### Volume per atom and density of states at the Fermi level of crystals of two elements

For 6 crystals of two elements, the table gives volume per atom and density of states at the Fermi level. The values come from r2SCAN calculations run in VASP.

| crystal | structure | volume per atom (Å³) | DOS at the Fermi level (states/eV per atom) |
|---|---|---|---|
| GaAs | rock salt | 18.89 | 0.55 |
| TiNb | Pmmn | 17.92 | 0.90 |
| TiNb | CsCl type | 17.45 | 2.05 |
| TiSi2 | fluorite | 17.35 | 1.30 |
| HfV2 | cubic Laves | 16.12 | 2.44 |
| AgF | rock salt | 14.88 | 0.08 |

Across these crystals, knowing the volume per atom says little about the density of states at the Fermi level. Density of states at the Fermi level ranges from 0.08 states/eV per atom for AgF up to 2.44 states/eV per atom for HfV2.